Calculated minimum direct gap and electron affinity for films that contain gallium

The table lists minimum direct gap and electron affinity for 10 films that contain gallium. All values were calculated with PBE in CP2K 2026.2. The geometries are LDA-relaxed.

\begin{tabular}{lrrrr}
\hline
crystal & crystal structure & film & minimum direct gap (eV) & electron affinity (eV) \\
\hline
Ga3AlN4(010) & Cm & 4.7 Å & 1.6 & 3.90 \\
Ga5AsP2N2(11-20) & R3m & 3.6 Å & 2.3 & 3.44 \\
GaSb(110) & zinc blende & 8.6 Å & 1.1 & 3.84 \\
Ga3SbP2(11-20) & P3m1 & 6.0 Å & 0.3 & 4.90 \\
GaAlSb2(11-20) & R3m & 4.3 Å & 1.4 & 3.67 \\
GaInAsN(11-20) & R3m & 7.4 Å & 0.7 & 4.39 \\
Ga2AsP(11-20) & R3m & 9.7 Å & 1.2 & 4.30 \\
AlGaInN3(001) & P2\_1 & 14.6 Å & 1.8 & 4.29 \\
Li3AlGa2O6(100) & C2/m & 12.9 Å & 2.2 & 3.02 \\
Ga2GeTe(11-20) & R3m & 8.3 Å & 0.8 & 4.02 \\
\hline
\end{tabular}

Ga5AsP2N2(11-20) has the largest minimum direct gap in the table: 2.3 eV. Ga3SbP2(11-20) has the smallest: 0.3 eV. The electron affinity and the minimum direct gap tend to move in opposite directions. Crystals with a larger electron affinity mostly have a smaller minimum direct gap. The trend fails for AlGaInN3(001) and GaSb(110). By electron affinity, AlGaInN3(001) is ahead: 4.29 eV against 3.84 eV. By minimum direct gap, the result is larger for AlGaInN3(001): 1.8 eV against 1.1 eV.